### Sheets that contain tellurium: electron affinity, ionisation energy and band gap

Here are 10 sheets that contain tellurium. Their electron affinity, ionisation energy and band gap were calculated with LDA in SIESTA. Geometries come from an earlier relaxation with PBE+D3(BJ).

| crystal | form | electron affinity (eV) | ionisation energy (eV) | band gap (eV) |
|---|---|---|---|---|
| CaAsTe3 | 3 layers | 5.2 | 5.692 | 0.5 |
| ScSbTe3 | single layer | 5.1 | 5.495 | 0.4 |
| BiSb3Te3Se3 | 2 layers | 5.0 | 5.074 | 0.4 |
| Bi3SbTe3Se3 | single layer | 5.0 | 5.483 | 0.5 |
| Bi5SbTe9 | single layer | 4.5 | 5.441 | 0.9 |
| As2Te3 | 3 layers | 4.4 | 4.942 | 0.5 |
| InTe | 3 layers | 4.4 | 4.976 | 0.6 |
| GaTe | 4 layers | 4.4 | 4.758 | 0.4 |
| MnBi2Te4 | 2 layers | 4.2 | 4.731 | 0.5 |
| Ga3Te2Se | 2 layers | 3.8 | 5.114 | 1.3 |

Crystals with a higher ionisation energy mostly have a larger electron affinity too. Ga3Te2Se breaks the pattern relative to As2Te3, with a higher ionisation energy (5.114 eV vs 4.942 eV) but a smaller electron affinity (3.8 eV vs 4.4 eV). The electron affinity ranges from 3.8 eV for Ga3Te2Se to 5.2 eV for CaAsTe3. Averaged over the 4 crystals that contain antimony, the electron affinity is 4.9 eV, against 4.4 eV for the rest.